## On the elastic constant C13 and Young's modulus of crystals that contain magnesium

The table below lists the elastic constant C13 and Young's modulus of 8 crystals that contain magnesium, all calculated at the SevenNet-l3i5+D3(BJ) level with SevenNet.

```
crystal           C13 (GPa)  Young's modulus (GPa)
Mg4ZnO5 (R-3m)           81                    236
Mg2GeO4 (P-3m1)          63                    164
MgCd4O5 (R3m)            86                     54
MgSn2PbO4 (I4mm)          9                     39
MgCdSe2 (I-42d)          43                     40
MgCdS2 (I-42d)           52                     41
MgCdSn2O6 (R3)           82                    153
MgCdTe2 (I-42d)          35                     30
```

There is a general tendency for the elastic constant C13 to be higher in those crystals whose Young's modulus is higher. The tendency does not hold for Mg4ZnO5 and MgCd4O5. Although the Young's modulus of Mg4ZnO5 is higher (236 GPa as against 54 GPa), its elastic constant C13 of 81 GPa is lower than the 86 GPa of MgCd4O5. In the series MgCdS2 52 GPa, MgCdSe2 43 GPa, MgCdTe2 35 GPa, only one element changes, moving down a group of the periodic table, and the elastic constant C13 falls at each step. At 86 GPa, the elastic constant C13 of MgCd4O5 is the highest in the table, whereas that of MgSn2PbO4, at 9 GPa, is the lowest.